**Calculated density and maximum atomic spin moment of crystals of two elements**

I ran PBEsol calculations in the unnamed code for 10 crystals of two elements, and the table below gives the density and maximum atomic spin moment that came out of them.

| crystal | density (g/cm³) | max. spin moment of an atom (μB) |
|---|---|---|
| Co2Cu (P2/m) | 9.367 | 1.7 |
| FeNi7 (C2/m) | 9.238 | 2.7 |
| NbCo (CsCl type) | 8.936 | 1.4 |
| Ni3O (P6_322) | 8.035 | 0.3 |
| NdS (rock salt) | 6.405 | 3.3 |
| TiIn2 (P4/mmm) | 6.461 | 0.4 |
| Co3Cu5 (P2/m) | 9.347 | 1.6 |
| Mn3Si (Pm-3n) | 7.548 | 0.5 |
| CoCu4 (C2/m) | 9.352 | 1.4 |
| CoRu (CsCl type) | 11.049 | 1.3 |

In this set of crystals, knowing the maximum atomic spin moment tells you little about the density.